Results for crystals that contain rubidium: refractive index, minimum direct gap and density

For 8 crystals that contain rubidium, I calculated the refractive index, minimum direct gap and density with LDA as implemented in VASP 6.6.1. The results are collected in the following table.

```
crystal,structure,long-wavelength refractive index,minimum direct gap (eV),density (g/cm³)
Cs2RbYF6,Fm-3m,1.522,6.3,4.4
RbF,rock salt,1.493,5.9,4.2
RbBr,CsCl type,1.779,4.3,4.4
Rb2CdSe2O6,R-3m,1.839,4.1,5.0
RbLaO2,R-3m,1.968,3.2,5.7
Rb2TeCl6,Fm-3m,1.965,2.5,3.5
Rb2S,antifluorite,1.839,2.4,3.2
RbYTe2,R-3m,2.669,1.9,5.1
```

Of the crystals in the table, RbYTe2 has the highest refractive index (2.669) and RbF the lowest (1.493). Crystals with a higher refractive index tend to have a smaller minimum direct gap, although the trend is not without exceptions. The tendency does not hold for RbLaO2 and Rb2S. The refractive index of RbLaO2 is higher (1.968, against 1.839 for Rb2S). Its minimum direct gap is larger (3.2 eV, against 2.4 eV).